# Refractive index, mean nearest-neighbour distance and static permittivity across crystals of three elements

Unnamed-code calculations with PBEsol gave the refractive index, mean nearest-neighbour distance and static permittivity of the 7 crystals of three elements set out in the table.

```
crystal         structure  long-wavelength refractive index  mean nearest-neighbour distance (Å)  static relative permittivity
TiCoSb       half-Heusler                               4.5                                2.519                            31
Al2AsP                R3m                               3.0                                2.392                            11
MgZn4S5              Imm2                               2.4                                2.331                             9
CsMgF3   cubic perovskite                               1.6                                2.263                             8
MgMoO4             I4_1/a                               2.1                                1.858                            19
WSnO5              Pmc2_1                               2.0                                1.850                             9
AlBN2              Pmc2_1                               2.2                                1.656                            10
```

For mean nearest-neighbour distance, the extremes are TiCoSb at 2.519 Å and AlBN2 at 1.656 Å, the former being the largest and the latter the smallest in the set. Taken across the table, the crystals with the higher refractive index mostly show the larger mean nearest-neighbour distance too. It does not hold for AlBN2 against CsMgF3: refractive index 2.2 against 1.6, but mean nearest-neighbour distance 1.656 Å against 2.263 Å, so the mean nearest-neighbour distance of AlBN2 is smaller.